The table listed the gap between filled and empty levels and defect formation energy of 13 point defects in crystals that contain chlorine, calculated with PBEsol in VASP.

```
crystal      crystal structure                                                                    defect  gap between filled and empty levels (eV)  defect formation energy (eV)
CsSr2AsCl2               P-6m2                                       Sr-on-Cs antisite, cell of 24 atoms                                      0.00                         1.188
Li3Ag3BrCl5               P3m1                                Ag vacancy (site 2 of 3), cell of 35 atoms                                      0.00                         0.276
Na6S2ClO8F               Fm-3m                                         Na interstitial, cell of 37 atoms                                      0.00                         2.468
SrLa2P2Cl2                  Cc                                La vacancy (site 2 of 2), cell of 27 atoms                                      0.00                         4.013
Cr3AlCl4O4                   –                         Cr vacancy (6-fold site), sheet, cell of 23 atoms                                      0.02                         3.753
KCl                       Immm       Cl vacancy, −1% biaxial strain in the (110) plane, cell of 31 atoms                                      0.31                         4.447
Sr3AsCl3                 Pm-3m                                              Cl vacancy, cell of 27 atoms                                      0.39                         4.517
La2NCl3                   Ibam                                          N interstitial, cell of 25 atoms                                      0.49                         1.667
Cs2GeCl6                 Fm-3m                                              Ge vacancy, cell of 35 atoms                                      0.73                         6.831
CsCl                 CsCl type                                          O interstitial, cell of 33 atoms                                      3.43                         0.964
Na6BrCl5                  C2/m                         Br-on-Cl antisite (site 1 of 3), cell of 36 atoms                                      4.46                         0.368
LiCl                      Immm  Xe interstitial, −2% biaxial strain in the (110) plane, cell of 33 atoms                                      4.91                         5.714
Sr4CaCl10                 Immm                         Ca-on-Sr antisite (site 2 of 2), cell of 30 atoms                                      5.10                         0.448
```

The defect formation energy of a crystal here gave no useful indication of its gap between filled and empty levels. The defects were taken as neutral, and their energies were given for atoms exchanged with the pure elements.